Below are the density of states near the Fermi level, formation energy and volume per atom of 11 crystals that contain lead. The calculations used LDA as implemented in GPAW.

```
crystal       structure  DOS within 0.2 eV of the Fermi level (states/eV per atom)  formation energy (eV/atom)  volume per atom (Å³)
TiNbPb2O6        P4/mmm                                                       0.23                      -2.500                12.261
AlPtPb             Imma                                                       0.25                      -0.357                18.775
YAuPb      half-Heusler                                                       0.07                      -0.821                24.686
Sr2NbPbO6        P4/mmm                                                       0.09                      -2.614                14.066
CuPbO2           P4/mmm                                                       0.34                      -0.925                12.968
GeSn5Pb4           Imm2                                                       0.16                       0.158                34.551
PdPb2            I4/mmm                                                       0.58                      -0.163                22.742
RhPb             P6/mmm                                                       0.36                      -0.103                20.108
GeSnPb2C2          P3m1                                                       0.40                       1.038                20.470
LiAlPbAs2          Pmmm                                                       0.46                      -0.028                24.131
SiSn2Pb             R3m                                                       0.11                       0.210                31.139
```

The volume per atom and the formation energy tend to rise together: a larger volume per atom usually comes with a higher formation energy. The tendency does not hold for YAuPb and RhPb. Although YAuPb has a larger volume per atom (24.686 Å³ against 20.108 Å³), its formation energy of -0.821 eV/atom is lower than the -0.103 eV/atom of RhPb. Of all entries, GeSn5Pb4 has the largest volume per atom (34.551 Å³) and TiNbPb2O6 the smallest volume per atom (12.261 Å³).